## Crystals that contain aluminium: mean nearest-neighbour distance, bulk modulus and Drude plasma energy

Set: 17 crystals that contain aluminium. Quantities: mean nearest-neighbour distance, bulk modulus and Drude plasma energy. Source: r2SCAN calculations in the unnamed plane-wave code. The mean atomic mass is not a calculated result. It follows from the formula.

```
crystal,structure,mean nearest-neighbour distance (Å),mean atomic mass (u),bulk modulus (GPa),Drude plasma energy (eV)
Al5Ag,P2/m,2.811,40.46,94.9,9.0
LiAl3,Cu3Au type,2.828,21.97,69.5,8.8
Al2Pt,antifluorite,2.556,83.01,141.9,8.2
Al2CuRh,Heusler,2.576,55.10,172.8,7.5
AlRu2Si,P4/mmm,2.526,64.30,252.1,6.7
TiAl3,Cu3Au type,2.797,32.20,116.1,6.0
Al2CuRu,P4/mmm,2.564,54.64,173.4,5.8
Al3Rh,Cu3Au type,2.719,45.96,152.8,5.5
Al2PN,R-3m,2.222,24.74,158.3,5.3
TiAlRuW,F-43m,2.690,89.94,208.2,5.3
TiAl2Rh,P-6m2,2.609,51.19,139.0,4.7
TiAl2Cu,P-6m2,2.638,41.34,119.9,4.3
AlRu2W,Heusler,2.637,103.24,275.2,4.0
BaAlGe,P-6m2,2.881,78.98,47.7,3.4
TiAlIr,I4mm,2.621,89.02,179.3,3.4
Ti3AlGe,Pm-3m,2.518,48.64,96.6,2.5
NaAlSi,P4/nmm,2.746,26.02,43.9,1.6
```

No clear trend links the Drude plasma energy to the mean atomic mass here. The Drude plasma energy is highest for Al5Ag and lowest for NaAlSi. The two values are 9.0 eV and 1.6 eV.